Listed are 6 crystals of space group P-6m2 with their linear thermal expansion coefficient at 300 K, Grüneisen parameter and minimum optical phonon frequency, as calculated with PBEsol in VASP.

| crystal | linear thermal expansion at 300 K (×10⁻⁶/K) | Grüneisen parameter at 300 K | min. optical phonon at Γ (cm⁻¹) |
|---|---|---|---|
| NiRh3 | 8.4 | 2.183 | 101.20 |
| Al3Pt | 15.0 | 2.019 | 104.81 |
| LiMg7 | 23.8 | 1.405 | 102.19 |
| RbSrCO3F | 17.6 | 1.360 | 85.21 |
| TiNbC2 | 3.7 | 1.048 | 284.83 |
| SiC | 2.1 | 0.577 | 161.45 |

The minimum optical phonon frequency ranges from 85.21 cm⁻¹ for RbSrCO3F to 284.83 cm⁻¹ for TiNbC2. In most cases the minimum optical phonon frequency is lower where the linear thermal expansion coefficient at 300 K is larger. Although the linear thermal expansion coefficient at 300 K of Al3Pt is larger than that of NiRh3 (15.0 ×10⁻⁶/K against 8.4 ×10⁻⁶/K), its minimum optical phonon frequency is higher (104.81 cm⁻¹ against 101.20 cm⁻¹). Crystals that contain carbon, 3 in number, average a minimum optical phonon frequency of 177.16 cm⁻¹, the others 102.73 cm⁻¹.